### Comparison of maximum gap near the Fermi level and maximum atomic spin moment across point defects in crystals that contain arsenic

The following values of maximum gap near the Fermi level and maximum atomic spin moment were computed for 9 point defects in crystals that contain arsenic. All calculations were performed with HSEsol in VASP. The crystal structures had been relaxed with r2SCAN before these calculations were made.

| crystal | crystal structure | defect | max. gap near the Fermi level (eV) | max. spin moment of an atom (μB) |
|---|---|---|---|---|
| Al4Ga3AsP6 | R3m | Al vacancy (site 4 of 4), cell of 41 atoms | 0.838 | 0.3 |
| Al3GaSb2As2 | Pm | Sb vacancy (site 1 of 2), cell of 31 atoms | 0.298 | 0.2 |
| AlAs | zinc blende | Ge-doped, cell of 54 atoms | 1.467 | 0.2 |
| AlBAs2 | I2_12_12_1 | As vacancy (site 3 of 3), cell of 31 atoms | 0.752 | 0.2 |
| Al4As3P | Amm2 | P interstitial, cell of 65 atoms | 0.897 | 0.1 |
| AlGa2InAs4 | P-4m2 | As vacancy (next to 2 Ga and 2 In), cell of 63 atoms | 0.715 | 0.1 |
| Al2In3As3P2 | R3m | As vacancy (site 2 of 3), cell of 29 atoms | 0.410 | 0.1 |
| Al4SbAs2P | I-4 | As vacancy (site 2 of 2), cell of 31 atoms | 0.566 | 0.0 |
| Al3AsP2 | P3m1 | Te-doped, cell of 54 atoms | 1.713 | 0.0 |

For the crystals listed here, the maximum gap near the Fermi level cannot be predicted from the maximum atomic spin moment in any clear way. Of the crystals listed, Te-doped Al3AsP2 has the largest maximum gap near the Fermi level (1.713 eV), while the Sb vacancy in Al3GaSb2As2 has the smallest maximum gap near the Fermi level (0.298 eV).